### Results for point defects in crystals that contain tungsten: gap between filled and empty levels and maximum shift of a host atom

The following table presents the gap between filled and empty levels and maximum shift of a host atom of 10 point defects in crystals that contain tungsten, as calculated with r2SCAN+D3(BJ) using VASP.

| crystal | crystal structure | defect | gap between filled and empty levels (eV) | max. shift of a host atom (Å) |
|---|---|---|---|---|
| WMoTeSe3 | P3m1 | Se-on-Te antisite, cell of 24 atoms | 0.9 | 0.03 |
| W2Mo2SeS7 | P3m1 | W vacancy (next to 3 S and 3 Se), cell of 35 atoms | 0.0 | 0.13 |
| WMoTe2SeS | Cm | Mo-on-W antisite (site 2 of 2), cell of 24 atoms | 0.8 | 0.01 |
| WTeSe | P6_3mc | Te-on-Se antisite, cell of 24 atoms | 0.9 | 0.05 |
| WMoSe2S2 | Cm | S vacancy (site 3 of 4), cell of 23 atoms | 0.6 | 0.07 |
| W2Mo2Se7S | P3m1 | S-on-W antisite (next to 3 S and 3 Se), cell of 36 atoms | 0.0 | 0.16 |
| W2Mo2TeS7 | P3m1 | S vacancy (site 1 of 7), cell of 35 atoms | 0.0 | 0.10 |
| WMoS4 | Pmma | Cu interstitial, cell of 25 atoms | 0.0 | 0.15 |
| WMo3Se4S4 | P3m1 | S vacancy (site 2 of 4), cell of 35 atoms | 0.1 | 0.10 |
| W2TeSe2S | P3m1 | Se vacancy (site 1 of 2), cell of 23 atoms | 0.5 | 0.14 |

Among the crystals in the table, the S-on-W antisite in W2Mo2Se7S has the largest maximum shift of a host atom, at 0.16 Å, and the Mo-on-W antisite in WMoTe2SeS has the smallest maximum shift of a host atom, at 0.01 Å. As a rule, though with some deviations, the crystals whose maximum shift of a host atom is larger are those whose gap between filled and empty levels is smaller. A counterexample is provided by the Se vacancy in W2TeSe2S and the S vacancy in W2Mo2TeS7. With a maximum shift of a host atom of 0.14 Å, the Se vacancy in W2TeSe2S exceeds the 0.10 Å of the S vacancy in W2Mo2TeS7 in this respect, yet its gap between filled and empty levels is larger: 0.5 eV, as opposed to 0.0 eV for the S vacancy in W2Mo2TeS7. Among the crystals in the table, 5 contain tellurium. Their mean maximum shift of a host atom is 0.07 Å, compared with 0.12 Å for the remainder.